## A computational survey of mean nearest-neighbour distance, in-plane Young's modulus and effective electron mass in single layers

Using VASP at the r2SCAN level, we have calculated the mean nearest-neighbour distance, in-plane Young's modulus and effective electron mass of 7 single layers. The results are collected in the table below.

```
crystal   mean nearest-neighbour distance (Å)  in-plane Young's modulus (N/m)  electron mass (mₑ)
GaS                                    2.3326                           91.51               0.513
Zr2SeS3                                2.5857                           74.96               0.509
WSe2                                   2.5359                          123.68               0.320
InSe                                   2.6559                           53.10               0.195
GaInSe2                                2.5623                           62.60               0.171
PbSe                                   2.7922                           50.16               0.139
SnSb2Te4                               3.0659                           79.42               0.113
```

On the whole, the data show an inverse tendency, with a smaller effective electron mass mostly found alongside a larger mean nearest-neighbour distance. Comparing Zr2SeS3 with WSe2 illustrates a departure from the trend. With a mean nearest-neighbour distance of 2.5857 Å against 2.5359 Å, Zr2SeS3 might be expected to follow the pattern, yet its effective electron mass of 0.509 mₑ is larger than the 0.320 mₑ found for WSe2.